## Crystals of space group P3m1 that contain nitrogen: longitudinal speed of sound and static permittivity

This table collects calculated longitudinal speed of sound and static permittivity for 7 crystals of space group P3m1 that contain nitrogen, obtained with r2SCAN in the unnamed code.

```
crystal     longitudinal speed of sound (km/s)  static relative permittivity
YScAlN3                                   8.61                          38.8
GaAlN2                                    8.80                           8.9
ScAl2InN4                                 7.68                          10.5
Al2GaN3                                   9.36                           8.7
YScGaN3                                   7.29                          50.1
ScAl3Ga2N6                                8.62                           9.7
ZrZnN2                                    7.07                          36.5
```

The static permittivity and the longitudinal speed of sound tend to move in opposite directions: a higher static permittivity usually goes with a lower longitudinal speed of sound. YScAlN3 and ScAl2InN4 break the pattern. The static permittivity is 38.8 for YScAlN3 and 10.5 for ScAl2InN4, yet the longitudinal speed of sound of YScAlN3, 8.61 km/s, is higher than the 7.68 km/s of ScAl2InN4. YScGaN3 has the highest static permittivity in the table, 50.1, and Al2GaN3 has the lowest, 8.7.